Band gap and volume per atom of crystals that contain caesium

The table below lists the band gap and volume per atom of 8 crystals that contain caesium, calculated with r2SCAN in GPAW. You can get the mean atomic mass from the formula alone, without any calculation of the crystal.

```json
[
  {"crystal": "Cs2GeCl6", "structure": "Fm-3m", "mean atomic mass (u)": 61.24, "band gap (eV)": 2.6, "volume per atom (Å³)": 30.52},
  {"crystal": "Cs3AuTe", "structure": "P6_3/mmc", "mean atomic mass (u)": 144.66, "band gap (eV)": 2.3, "volume per atom (Å³)": 63.66},
  {"crystal": "Cs2HgO2", "structure": "I4/mmm", "mean atomic mass (u)": 99.68, "band gap (eV)": 2.6, "volume per atom (Å³)": 28.53},
  {"crystal": "CsNaBeF4", "structure": "P6_3", "mean atomic mass (u)": 34.41, "band gap (eV)": 7.1, "volume per atom (Å³)": 18.08},
  {"crystal": "CsPbI3", "structure": "P4/mbm", "mean atomic mass (u)": 144.16, "band gap (eV)": 1.8, "volume per atom (Å³)": 49.49},
  {"crystal": "CsGa7", "structure": "R-3m", "mean atomic mass (u)": 77.62, "band gap (eV)": 0.0, "volume per atom (Å³)": 23.23},
  {"crystal": "Cs5Rb6NaO12", "structure": "Pmm2", "mean atomic mass (u)": 58.01, "band gap (eV)": 1.7, "volume per atom (Å³)": 23.69},
  {"crystal": "Cs2SiF6", "structure": "Fm-3m", "mean atomic mass (u)": 45.32, "band gap (eV)": 8.1, "volume per atom (Å³)": 19.46}
]
```

The largest volume per atom in the table belongs to Cs3AuTe (63.66 Å³), the smallest to CsNaBeF4 (18.08 Å³). There is a clear tendency in the table. Crystals whose volume per atom is larger usually have a mean atomic mass that is higher. An exception is Cs2GeCl6: its volume per atom is larger than that of Cs2HgO2 (30.52 Å³ against 28.53 Å³), yet its mean atomic mass is lower (61.24 u against 99.68 u).